### Formation energy, density and mean nearest-neighbour distance of crystals of space group Imm2 that contain sulfur

The table lists the formation energy, density and mean nearest-neighbour distance of 17 crystals of space group Imm2 that contain sulfur, calculated with PBEsol in VASP. The mean atomic mass listed in the table is obtained from the formula and does not depend on the calculations.

```
crystal       formation energy (eV/atom)  mean atomic mass (u)  density (g/cm³)  mean nearest-neighbour distance (Å)
Si2GeSnS8                         -0.244                  42.0             3.60                               2.2764
TiNiS2                            -1.063                  42.7             4.95                               2.2832
Ti2Cr2CuAgS8                      -0.897                  44.8             4.24                               2.3181
GaAsTeS2                          -0.128                  67.3             4.25                               2.3649
Au2SnS3                           -0.077                 101.5             7.28                               2.4082
MgZn4Se4S                         -0.801                  63.4             4.69                               2.4246
Mg2Hg3S5                          -0.663                  81.1             5.56                               2.4758
ReMoTe2S2                         -0.531                 100.2             7.80                               2.4827
Ti2SeS                            -1.416                  51.7             5.56                               2.4960
Hg7SeS6                           -0.177                 119.7             7.65                               2.5527
TaSnTe2S2                         -0.451                 103.2             6.09                               2.5831
GeSb2Te2S2                        -0.080                  90.8             5.53                               2.6043
Hf2SeS                            -1.452                 117.0            10.99                               2.6213
Zr2SeS                            -1.612                  73.4             6.62                               2.6546
Hg5Te2Se2S                        -0.155                 144.8             7.90                               2.6744
Cd2SnSeS2                         -0.482                  81.1             6.15                               2.7436
Pb3TeSeS                          -0.470                 143.4             8.18                               2.9996
```

Among these crystals, Hf2SeS has the highest density (10.99 g/cm³) and Si2GeSnS8 the lowest density (3.60 g/cm³). Mean atomic mass and density are positively correlated in this set: crystals whose mean atomic mass is higher mostly have a higher density. The trend does not hold for GeSb2Te2S2 and Zr2SeS. Although the mean atomic mass of GeSb2Te2S2, 90.8 u, is higher than that of Zr2SeS, 73.4 u, the density of GeSb2Te2S2 (5.53 g/cm³) is lower than that of Zr2SeS (6.62 g/cm³). That GeSb2Te2S2 is less dense than Zr2SeS while having heavier atoms is explained by the greater room its atoms occupy, with a volume per atom of 27.273 Å³ against 18.390 Å³. Density is mean atomic mass divided by volume per atom, so this is the whole explanation. GaAsTeS2 and TiNiS2 form another such case. With 67.3 u, GaAsTeS2 has a higher mean atomic mass than TiNiS2 with 42.7 u, but its density is lower, at 4.25 g/cm³ against 4.95 g/cm³. GaAsTeS2 has heavier atoms than TiNiS2 but is nonetheless less dense. The reason is the volume per atom, which is 26.307 Å³ for GaAsTeS2 and 14.302 Å³ for TiNiS2. The larger volume more than compensates for the heavier atoms. The density increases steadily along the series Ti2SeS 5.56 g/cm³, Zr2SeS 6.62 g/cm³, Hf2SeS 10.99 g/cm³, which descends one group of the periodic table.

Whether each of these crystals can actually be made is not established by such calculations. Some are known only on paper.